For 19 crystals that contain yttrium, we calculated the density and mean nearest-neighbour distance with MACE-MPA-0, running MACE. Here is what came out. The mean atomic mass is not a calculated result. It follows directly from the formula.

| crystal | structure | density (g/cm³) | mean atomic mass (u) | mean nearest-neighbour distance (Å) |
|---|---|---|---|---|
| NaYBi | I4/mmm | 6.1 | 106.96 | 3.11 |
| YSc2Al2N5 | R3m | 4.6 | 30.28 | 2.18 |
| YInN2 | C2/m | 6.9 | 57.94 | 2.38 |
| YScInN3 | P2/m | 6.1 | 48.45 | 2.34 |
| YN | P6_3/mmc | 4.9 | 51.46 | 2.33 |
| LaLu3Y2O9 | Cm | 7.8 | 65.71 | 2.23 |
| LaYSc2O6 | P4/mmm | 5.2 | 41.37 | 2.19 |
| YZr2Al3Ni3 | Imm2 | 5.8 | 58.71 | 2.60 |
| YAlO3 | cubic perovskite | 5.3 | 32.78 | 2.01 |
| YCd4SbSO3 | P4mm | 6.1 | 74.04 | 2.34 |
| YTaMo4 | F-43m | 9.9 | 108.94 | 2.84 |
| LuYCu6 | R-3m | 7.9 | 80.64 | 2.55 |
| La2YAl3O9 | Cmmm | 6.0 | 39.44 | 2.04 |
| YTi2AuO6 | Pmn2_1 | 6.5 | 47.76 | 1.96 |
| Y4BiAsO4 | C2/m | 6.0 | 70.35 | 2.46 |
| Y3Sc2AlN6 | C2/m | 5.1 | 38.97 | 2.25 |
| LaY3N4 | Pm-3m | 6.0 | 57.71 | 2.51 |
| YAgTe2 | P-42_1m | 6.3 | 112.99 | 2.94 |
| Y3Sc4InN8 | Pm | 5.4 | 42.09 | 2.29 |

On the whole, the mean atomic mass follows the density upward, although some crystals may not fit the trend. The trend does not hold for YTi2AuO6 compared with Y4BiAsO4. With 6.5 g/cm³ against 6.0 g/cm³, YTi2AuO6 has the higher density, but its mean atomic mass of 47.76 u is lower than that of Y4BiAsO4, which is 70.35 u.

The lower density of Y4BiAsO4 comes entirely from how much space its atoms need. Its volume per atom is 19.543 Å³, against 12.244 Å³ for YTi2AuO6, which outweighs the heavier atoms of Y4BiAsO4. YN and La2YAl3O9 break the tendency too, since La2YAl3O9 reaches the higher density (6.0 g/cm³ against 4.9 g/cm³) but ends up with the lower mean atomic mass (39.44 u against 51.46 u). In YN the atoms are heavier than in La2YAl3O9, but they also take up more space, 17.359 Å³ versus 10.826 Å³ per atom. Because density is mass divided by volume, this larger volume is what makes YN the less dense one.